# Computed bulk modulus, formation energy, volume per atom and Young's modulus of selected crystals of space group P2_1/m that contain molybdenum

The bulk modulus, formation energy, volume per atom and Young's modulus of 7 crystals of space group P2_1/m that contain molybdenum were computed with MACE, using MACE-MPA-0, and are shown in the following table.

```
crystal     bulk modulus (GPa)  formation energy (eV/atom)  volume per atom (Å³)  Young's modulus (GPa)
HfMoS3                      88                     −1.1283                18.123                  129.3
MnMoS3                      29                     −0.6433                17.615                   54.0
AgMo                       136                      0.4080                16.875                  128.6
Hf2TiMoSi2                 177                     −0.7227                16.730                  225.2
Ti2TaNbMo4                 213                     −0.0831                16.428                  177.2
MnGa2Mo                    114                     −0.0831                14.503                  120.7
CrNi6Mo                    214                     −0.0526                11.584                  252.3
```

There is a tendency for the bulk modulus to be higher when the Young's modulus is higher. The tendency does not hold for HfMoS3 and AgMo. With 129.3 GPa against 128.6 GPa, HfMoS3 has the higher Young's modulus, but with 88 GPa against 136 GPa, its bulk modulus is lower. No crystal in the table exceeds the Young's modulus of CrNi6Mo, which is 252.3 GPa, and none falls below that of MnMoS3, which is 54.0 GPa.